Calculations with r2SCAN in GPAW gave the bulk modulus, lattice parameter a, density and longitudinal speed of sound listed here. The table holds 7 crystals with the hcp structure.

```
crystal	bulk modulus (GPa)	a (Å)	density (g/cm³)	longitudinal speed of sound (km/s)
Ru	333	2.7103	12.366	6.986
Tl	32	3.5696	11.321	1.839
Pb	43	3.4747	11.128	2.218
Ag	104	2.9043	10.302	3.744
Cu	161	2.5410	9.104	5.045
Ti	119	2.9354	4.595	6.418
Al	89	2.8118	2.798	6.854
```

There is a tendency here. A higher bulk modulus mostly means a higher longitudinal speed of sound. Compare Cu with Al. Cu has the higher bulk modulus: 161 GPa against 89 GPa. Its longitudinal speed of sound is lower, though: 5.045 km/s against 6.854 km/s. Ru has the highest longitudinal speed of sound, at 6.986 km/s. Tl has the lowest, at 1.839 km/s.